Listed are 7 crystals that contain carbon together with their density, volume per atom, minimum direct gap and formation energy. The numbers come from calculations with PBE, run in VASP 6.6.1.

| crystal | density (g/cm³) | volume per atom (Å³) | minimum direct gap (eV) | formation energy (eV/atom) |
|---|---|---|---|---|
| Hf2Al3C2N3 (Imm2) | 8.00 | 10.46 | 0.2 | −0.8901 |
| HfC (zinc blende) | 9.88 | 16.01 | 0.3 | −0.3693 |
| TiSi2C3 (P6_3mc) | 3.41 | 11.38 | 1.1 | −0.1591 |
| KAuC2N2 (R-3) | 3.31 | 24.12 | 3.0 | −0.1568 |
| MgCdB4C4 (P2/m) | 3.69 | 10.27 | 1.1 | 0.0376 |
| TiGeC2 (P6_3mc) | 4.69 | 12.78 | 1.4 | 0.1615 |
| SiC4 (R3m) | 3.32 | 7.61 | 2.6 | 0.3552 |

The formation energy spans a range from −0.8901 eV/atom for Hf2Al3C2N3 up to 0.3552 eV/atom for SiC4, which mark the lowest and highest values in the set. As a rough rule in this set, the higher the formation energy, the larger the minimum direct gap, with some pairs breaking the pattern. There are exceptions, TiGeC2 among them. Its formation energy (0.1615 eV/atom) is higher than that of KAuC2N2 (−0.1568 eV/atom), while its minimum direct gap (1.4 eV) is smaller than that of KAuC2N2 (3.0 eV). A word of caution: whether all of these crystals can be made is not something these calculations show. Some of them have never left the paper.